All values of minimum direct gap, energy above the bulk and ionisation energy in this table come from PBE+D3(BJ) calculations performed with GPAW 26.7.0 on 11 sheets that contain hafnium.

```
crystal	form	minimum direct gap (eV)	energy above the bulk (J/m²)	ionisation energy (eV)
HfPtSe4	single layer	0.74	0.4	5.156
Hf4PtSe2S8	single layer	0.89	0.4	5.838
ZrHf2Se2S4	single layer	0.91	0.4	5.926
HfBrN	2 layers	2.12	0.3	6.091
HfPt2S6	single layer	1.52	0.4	6.156
HfNCl	2 layers	2.16	0.2	6.162
Hf4TiS10	2 layers	0.61	0.4	6.189
Zr3HfS8	2 layers	1.02	0.4	6.376
Hf2SnS6	2 layers	1.56	0.4	6.534
ZrHf3N4Cl4	single layer	2.41	0.3	6.665
ZrHfO4	single layer	4.63	0.3	7.832
```

There is a general tendency for the energy above the bulk to be lower where the minimum direct gap is larger. One deviation concerns ZrHfO4 and HfNCl, where the minimum direct gap is larger for ZrHfO4 (4.63 eV, compared with 2.16 eV for HfNCl) but the energy above the bulk of ZrHfO4 (0.3 J/m²) is higher than that of HfNCl (0.2 J/m²). On average, crystals that contain sulfur (6 of them) show a minimum direct gap of 1.08 eV, and the others one of 2.41 eV. Across the table, the minimum direct gap ranges from 0.61 eV for Hf4TiS10 to 4.63 eV for ZrHfO4.